## Calculated distance to the site's neighbours and change in volume per atom of bromine-doped crystals that contain tellurium

For 9 bromine-doped crystals that contain tellurium, distance to the site's neighbours and change in volume per atom were computed with VASP at the r2SCAN+rVV10 level and are collected below.

| crystal | crystal structure | defect | mean distance to neighbours (Å) | change in volume (%) |
|---|---|---|---|---|
| GeBi2Te4 | R-3m | Br-doped, cell of 28 atoms | 3.10 | -0.1 |
| SiSnTe | P4/nmm | Br-doped, cell of 24 atoms | 3.09 | -0.1 |
| PbSb2Te4 | R-3m | Br-doped, cell of 28 atoms | 3.06 | 0.2 |
| Ge2Sb4Te7Se | Pm | Br-doped, cell of 28 atoms | 3.05 | 0.3 |
| PtTeSe | P3m1 | Br-doped, cell of 27 atoms | 2.76 | 2.0 |
| W2Te2SeS | P3m1 | Br-doped, cell of 24 atoms | 2.66 | 1.2 |
| Mo4Te5Se3 | Pm | Br-doped, cell of 24 atoms | 2.65 | 0.7 |
| WMoTe4 | P-6m2 | Br-doped, cell of 24 atoms | 2.62 | -1.0 |
| NbMoTe2Se2 | P-6m2 | Br-doped, cell of 24 atoms | 2.60 | -2.1 |

Among all entries, Br-doped PtTeSe has the largest change in volume per atom at 2.0 %, while Br-doped NbMoTe2Se2 has the smallest at -2.1 %. Within this table, distance to the site's neighbours gives little indication of change in volume per atom. Among the 3 crystals that contain molybdenum, the mean change in volume per atom is -0.8 %. For all others it is 0.6 %.